Bulk modulus and minimum optical phonon frequency for a set of crystals that contain gallium

The table lists the bulk modulus and minimum optical phonon frequency of 9 crystals that contain gallium, calculated with PBEsol in VASP.

| crystal | bulk modulus (GPa) | min. optical phonon at Γ (cm⁻¹) |
|---|---|---|
| AlGaCo (half-Heusler) | 128.61 | 217.3 |
| GaFe3 (Cu3Au type) | 188.64 | 192.9 |
| LuGaO3 (Cm) | 40.81 | 86.4 |
| Ga2CuPt (P4/mmm) | 147.82 | 69.7 |
| Ga2Te5 (I4/m) | 22.65 | 60.7 |
| Ga2Si2O7 (C2/m) | 185.22 | 44.4 |
| AlGa3Sb3As (R3m) | 56.28 | 36.5 |
| GaIn2Sb2P (Imm2) | 51.53 | 32.7 |
| YGaO3 (cubic perovskite) | 200.69 | -164.6 |

With 217.3 cm⁻¹, the minimum optical phonon frequency of AlGaCo is the highest in the table. The minimum optical phonon frequency of YGaO3, -164.6 cm⁻¹, is the lowest. Comparing the bulk modulus with the minimum optical phonon frequency, no clear pattern appears in these data. A mean minimum optical phonon frequency of -11.3 cm⁻¹ is found for the 3 crystals that contain oxygen, against 101.6 cm⁻¹ for the remaining ones.

In the table of phonon frequencies, a negative value marks an imaginary frequency. Such a frequency shows that the structure is not stable in this form.